I ran PBEsol calculations in VASP for 15 point defects in crystals that contain nitrogen, and the table collects the resulting change in volume per atom, distance to the site's neighbours and density of states near the Fermi level.

```
crystal	crystal structure	defect	change in volume (%)	mean distance to neighbours (Å)	DOS within 0.4 eV of the Fermi level (states/eV per atom)
HfTi2N3	I4/mmm	10% Zr	1.6	2.23	0.370
TaVWN3	P-6	16.7% Nb	0.0	2.13	0.560
BaNa2BrN	P4/mmm	6.25% Cd	0.2	2.08	0.209
ZrHf2TiN4	Cmmm	12.5% O	0.1	2.29	0.368
Ti5C2N3	R-3m	25% B	1.2	2.19	0.347
Ta4NbN5	Amm2	20% O	0.8	2.26	0.265
Ta2NbN3	P3	25% Sb	7.3	2.35	0.296
Hf4CN3	Pm-3m	Ge-doped, cell of 32 atoms	3.7	2.43	0.291
WMoN2	Pmc2_1	12.5% Ta	0.3	2.18	0.409
TaN	WC type	25% Nb	0.0	2.22	0.090
ZrHf2N2	R3m	C-doped, cell of 35 atoms	0.4	2.26	0.478
Sr2N	R-3m	14.3% B	3.4	2.76	0.512
Hf3CN2	P2/m	25% O	0.3	2.33	0.277
B3PN2	P3m1	25% O	-0.4	1.80	0.074
ZrHfTiN3	P3m1	V-doped, +3% biaxial strain in the (0001) plane, cell of 24 atoms	-0.6	2.20	0.385
```

The distance to the site's neighbours is largest for Sr2N with 14.3% B, with 2.76 Å, and smallest for B3PN2 with 25% O, with 1.80 Å. In most cases, a crystal whose distance to the site's neighbours is larger also has a change in volume per atom that is larger. The trend does not hold everywhere. ZrHf2TiN4 with 12.5% O has a larger distance to the site's neighbours than Ti5C2N3 with 25% B (2.29 Å vs. 2.19 Å), and still its change in volume per atom (0.1 %) is smaller than that of Ti5C2N3 with 25% B (1.2 %). Another exception shows up when Hf3CN2 with 25% O is compared with HfTi2N3 with 10% Zr. The distance to the site's neighbours of Hf3CN2 with 25% O is larger, 2.33 Å against 2.23 Å, yet its change in volume per atom is smaller: 0.3 % for Hf3CN2 with 25% O and 1.6 % for HfTi2N3 with 10% Zr. The distance to the site's neighbours is almost identical for Ta2NbN3 with 25% Sb (2.35 Å) and Hf3CN2 with 25% O (2.33 Å), while the change in volume per atom is quite different: 7.3 % against 0.3 %.